**Status of the mean nearest-neighbour distance, density and band gap calculations for crystals that contain cadmium**

This report covers 17 crystals that contain cadmium. For each of them I calculated the mean nearest-neighbour distance, density and band gap with rev-vdW-DF2 in CP2K, and the table gives the values. I should add that these calculations say nothing about whether every one of these crystals can be made. Some exist only on paper.

```
crystal	mean nearest-neighbour distance (Å)	density (g/cm³)	band gap (eV)
HgCdTe2 (P-4m2)	2.869	6.46	0.00
CdTe (zinc blende)	2.865	5.51	0.48
Cd5HgS6 (Pm)	2.565	5.07	0.58
ZnCdTe2 (P-4m2)	2.735	5.50	0.58
Li2ZnCdAs2 (P-4m2)	2.650	4.84	0.00
Cd2TeSe (P-4m2)	2.741	5.46	0.28
Cd3Pb3Se4S2 (P4mm)	2.824	7.08	0.00
CdGeP2 (I-42d)	2.424	4.41	0.53
CdCN2 (R-3m)	1.530	4.67	2.25
Cd6TeSe2S3 (P3m1)	2.613	5.09	0.00
Cd2SeS (P4/mmm)	2.809	6.29	0.00
ZnCd3S4 (P3m1)	2.483	4.51	1.02
CdF2 (fluorite)	2.361	6.17	2.85
Zn3CdS4 (P-43m)	2.386	4.23	1.55
Cd5Te4Se (I4/mmm)	2.955	6.88	0.00
Rb2HfCdSe4 (P-6m2)	2.777	4.68	0.00
Cd5HgSe3S3 (P3m1)	2.598	5.43	0.21
```

Cd3Pb3Se4S2 comes out with the highest density in the table, 7.08 g/cm³, while the lowest density, 4.23 g/cm³, belongs to Zn3CdS4. As far as I can see, the density tends to follow the mean nearest-neighbour distance: where the mean nearest-neighbour distance is larger, the density is usually higher too.

I note an exception in Rb2HfCdSe4 compared with CdF2: its mean nearest-neighbour distance is larger (2.777 Å versus 2.361 Å), while its density is lower (4.68 g/cm³ versus 6.17 g/cm³). Averaged over the 4 crystals that contain zinc, the density is 4.77 g/cm³. For the rest it is 5.63 g/cm³. The mean nearest-neighbour distance of CdTe, 2.865 Å, is close to that of Cd3Pb3Se4S2, 2.824 Å. The density is not, since I get 5.51 g/cm³ and 7.08 g/cm³.